The following table holds 11 crystals of four elements. For each of them the density, minimum direct gap and mean nearest-neighbour distance were calculated with PBEsol, and the program used was VASP 6.6.1.

| crystal | structure | density (g/cm³) | minimum direct gap (eV) | mean nearest-neighbour distance (Å) |
|---|---|---|---|---|
| GaH3NF3 | Aem2 | 3.32 | 5.5 | 1.4647 |
| Y2TiSiO7 | Cm | 4.02 | 4.4 | 1.8055 |
| ScZr2TlO6 | Amm2 | 4.58 | 3.5 | 2.0210 |
| Ca2TiSnO6 | P4mm | 4.55 | 2.6 | 2.0330 |
| Ca2NbBiO6 | I4/m | 5.71 | 2.0 | 2.1050 |
| Ba3Ti2SnO9 | Cmmm | 6.49 | 2.4 | 2.1492 |
| Sc2Ga3BiN6 | P3m1 | 7.37 | 1.6 | 2.1990 |
| Rb2CaZnF6 | P4/mmm | 4.11 | 5.7 | 2.2523 |
| YZnPO | R-3m | 5.21 | 1.3 | 2.2946 |
| CdCu2SiSe4 | I-4 | 5.48 | 0.4 | 2.3785 |
| LaAlGaSb3 | P3m1 | 4.93 | 0.4 | 2.7371 |

- As a rule of thumb, a larger minimum direct gap goes with a lower density in this table, with some exceptions.
- Ba3Ti2SnO9 and LaAlGaSb3 go against the tendency. Although the minimum direct gap of Ba3Ti2SnO9 is larger (2.4 eV versus 0.4 eV), its density is higher than that of LaAlGaSb3 (6.49 g/cm³ versus 4.93 g/cm³).
- Compare also Sc2Ga3BiN6 with CdCu2SiSe4: with 1.6 eV against 0.4 eV, the minimum direct gap of Sc2Ga3BiN6 is larger, and still the density of Sc2Ga3BiN6 is higher, at 7.37 g/cm³ against 5.48 g/cm³ for CdCu2SiSe4.